## Data on Poisson's ratio and volume per atom for crystals of three elements

The table below holds the Poisson's ratio and volume per atom of 7 crystals of three elements, obtained from PBEsol calculations performed in SIESTA. Mean atomic masses follow from the composition and are not outputs of the calculations.

| crystal | structure | Poisson's ratio | volume per atom (Å³) | mean atomic mass (u) |
|---|---|---|---|---|
| Na3IO | Pm-3m | 0.2155 | 20.5 | 42 |
| TiInCu2 | Heusler | 0.3308 | 14.7 | 72 |
| Rb4IF3 | Pm-3m | 0.2700 | 32.4 | 66 |
| VCoSi | half-Heusler | 0.2680 | 13.0 | 46 |
| Na3PSe4 | I-43m | 0.2992 | 24.0 | 52 |
| K3AgBr4 | Pm-3m | 0.3198 | 31.3 | 68 |
| CsSrH3 | cubic perovskite | 0.2004 | 22.3 | 45 |

Among these crystals, the Poisson's ratio of TiInCu2 is highest, at 0.3308. That of CsSrH3 is lowest, at 0.2004. Crystals with a higher mean atomic mass tend to have a higher Poisson's ratio as well. The trend does not hold for Rb4IF3 and Na3PSe4. Although the mean atomic mass of Rb4IF3 is higher (66 u versus 52 u), its Poisson's ratio, 0.2700, is lower than that of Na3PSe4, 0.2992.